# Titanium vacancies: defect formation energy and outward shift of the neighbours

The defect formation energy and outward shift of the neighbours of 8 titanium vacancies were obtained from PBEsol calculations run in VASP 6.6.1, and the results are tabulated here.

```
crystal     crystal structure                                      defect  defect formation energy (eV)  mean outward shift of neighbours (Å)
TiCoCuO4                 Imma                Ti vacancy, cell of 27 atoms                           8.1                                  0.15
HfTi2GeO8                Pmmm  Ti vacancy (site 2 of 2), cell of 35 atoms                          15.3                                  0.17
TiO2                   P2_1/c                Ti vacancy, cell of 23 atoms                          14.9                                  0.16
TiAl2Mo3C2               P3m1                Ti vacancy, cell of 31 atoms                           4.6                                 -0.03
Ti2Mo2C3                  R3m  Ti vacancy (site 2 of 2), cell of 27 atoms                           3.9                                 -0.05
HfTi2VO8                 Cmmm                Ti vacancy, cell of 23 atoms                          10.8                                  0.18
HfTi5N6                 P-3m1  Ti vacancy (site 1 of 3), cell of 47 atoms                           4.0                                  0.07
Ti2SnB               P6_3/mmc                Ti vacancy, cell of 31 atoms                           5.5                                 -0.11
```

No crystal in the table had an outward shift of the neighbours above that of the Ti vacancy in HfTi2VO8, which was 0.18 Å, or below that of the Ti vacancy in Ti2SnB, which was -0.11 Å. The defect formation energy tended to follow the outward shift of the neighbours. Crystals whose outward shift of the neighbours was larger generally showed a higher defect formation energy. The tendency did not hold for the Ti vacancy in HfTi5N6 and the Ti vacancy in Ti2SnB. The Ti vacancy in HfTi5N6 had an outward shift of the neighbours of 0.07 Å and a defect formation energy of 4.0 eV, while the Ti vacancy in Ti2SnB had -0.11 Å and 5.5 eV, so the larger outward shift of the neighbours came with the lower defect formation energy. A mean outward shift of the neighbours of 0.17 Å was found for the 4 crystals that contain oxygen, compared with -0.03 Å for the remaining ones. All defects were taken as neutral, with energies referred to atoms exchanged with the pure elements.